This entry collects Grüneisen parameter, Young's modulus and Poisson's ratio of 7 crystals of space group Cmmm. We calculated everything with PET-OMAD-S, using UPET 0.3.1.

| crystal | Grüneisen parameter at 300 K | Young's modulus (GPa) | Poisson's ratio |
|---|---|---|---|
| Al3Pt5 | 2.618 | 201 | 0.340 |
| BaSrAl8 | 1.712 | 53 | 0.324 |
| Al3Pd5 | 2.236 | 177 | 0.323 |
| LaYRu4Si4 | 1.122 | 179 | 0.284 |
| ZrHfCo4Si4 | 1.675 | 265 | 0.262 |
| Si2GeSnO8 | 1.188 | 359 | 0.256 |
| Si3GeO8 | 1.187 | 452 | 0.219 |

Al3Pt5 comes out with the highest Poisson's ratio, 0.340. The lowest Poisson's ratio belongs to Si3GeO8, at 0.219. In most cases the crystal with the higher Young's modulus has the lower Poisson's ratio. Al3Pt5 and Al3Pd5 don't fit this. The Young's modulus of Al3Pt5 is higher (201 GPa vs. 177 GPa), but its Poisson's ratio of 0.340 is higher than the 0.323 of Al3Pd5.